In GPAW, we ran r2SCAN calculations on 10 crystals that contain magnesium. The table holds the resulting band gap and mean nearest-neighbour distance. Keep in mind that the mean atomic mass is given by the formula. It is not an output of the calculations.

\begin{tabular}{lrrrr}
\hline
crystal & structure & band gap (eV) & mean nearest-neighbour distance (Å) & mean atomic mass (u) \\
\hline
Mg2SeS & P-4m2 & 3.5 & 2.4926 & 39.91 \\
Mg4SiGe & P4/nmm & 0.4 & 2.7506 & 32.99 \\
Mg3CdO4 & Pm-3m & 1.8 & 2.1975 & 31.17 \\
Mg2TeS & P4/mmm & 1.6 & 2.7968 & 52.07 \\
MgReN2 & P6\_3/mmc & 0.0 & 2.1338 & 59.63 \\
Mg2CrMoN4 & P-6m2 & 0.0 & 2.0790 & 31.57 \\
Na2Mg2SbP & Cm & 0.8 & 2.7168 & 41.22 \\
NaMgSb & P6\_3mc & 1.3 & 2.9036 & 56.35 \\
MgTiAl2O6 & P4/mmm & 0.6 & 1.9397 & 22.21 \\
Mg3InAg4 & R-3m & 0.0 & 2.8450 & 77.40 \\
\hline
\end{tabular}

- The mean nearest-neighbour distance ranges from 1.9397 Å for MgTiAl2O6 to 2.9036 Å for NaMgSb.
- If you compare the mean nearest-neighbour distance and the mean atomic mass column, you will see that a larger mean nearest-neighbour distance mostly goes with a higher mean atomic mass.
- Mg4SiGe and MgReN2 go against this tendency. The mean nearest-neighbour distance is 2.7506 Å for Mg4SiGe and 2.1338 Å for MgReN2, so it is larger for Mg4SiGe, but the mean atomic mass of Mg4SiGe is lower: 32.99 u compared with 59.63 u.